Minimum direct gap and maximum zone-centre phonon frequency without LO shift across crystals that contain sulfur, as calculated

Using r2SCAN as implemented in VASP 6.6.1, we computed the minimum direct gap and maximum zone-centre phonon frequency without LO shift of 9 crystals that contain sulfur, and the table shows them side by side.

\begin{tabular}{lrr}
\hline
crystal & minimum direct gap (eV) & max. phonon at Γ, no LO shift (cm⁻¹) \\
\hline
Na2S (antifluorite) & 3.1 & 228 \\
La2TeS2 (P-3m1) & 2.5 & 249 \\
Zr2SN2 (P-3m1) & 2.0 & 590 \\
HgS (P3\_221) & 1.9 & 344 \\
Au4SO (P-43m) & 1.4 & 537 \\
GaInAg2S4 (I-4) & 1.2 & 342 \\
FeS2 (Pa-3) & 1.1 & 449 \\
Cd3TeS2 (I-4m2) & 1.0 & 267 \\
TlAsS2 (R-3m) & 0.7 & 265 \\
\hline
\end{tabular}

As far as this table goes, maximum zone-centre phonon frequency without LO shift and minimum direct gap appear unrelated. At the top stands Na2S, whose minimum direct gap of 3.1 eV is the largest in the table. At the other end lies TlAsS2, at 0.7 eV.